### A computational survey of electron affinity, ionisation energy and band gap in films that contain tellurium

For 8 films that contain tellurium, the electron affinity, ionisation energy and band gap were determined by calculation. The method was PBE and the code was CP2K 2026.2. All structures had been optimised with PBEsol before the present calculations.

| crystal | crystal structure | film | electron affinity (eV) | ionisation energy (eV) | band gap (eV) |
|---|---|---|---|---|---|
| Zn2TeS(11-20) | P3m1 | 8.1 Å | 3.424 | 5.4 | 2.014 |
| GeSnTe2(010) | Cm | 6.4 Å | 4.247 | 4.5 | 0.290 |
| PdPtTe4(001) | P2_1/c | 6.6 Å | 4.080 | 4.3 | 0.252 |
| Zn2CdTe3(100) | I-4m2 | 8.8 Å | 3.446 | 5.1 | 1.682 |
| YAgTe2(100) | P-42_1m | 10.4 Å | 4.539 | 5.1 | 0.577 |
| Sc2GeTe2Se2(010) | Imm2 | 8.5 Å | 4.146 | 4.7 | 0.563 |
| Ge4TeSeS2(010) | Cm | 5.9 Å | 4.258 | 4.9 | 0.648 |
| Sc2TeSe2(100) | I-4m2 | 4.1 Å | 4.338 | 5.6 | 1.266 |

A higher ionisation energy is, for the most part, accompanied by a larger band gap. Comparing YAgTe2(100) with Ge4TeSeS2(010) illustrates a departure from the trend. With an ionisation energy of 5.1 eV against 4.9 eV, YAgTe2(100) might be expected to follow the pattern, yet its band gap of 0.577 eV is smaller than the 0.648 eV found for Ge4TeSeS2(010).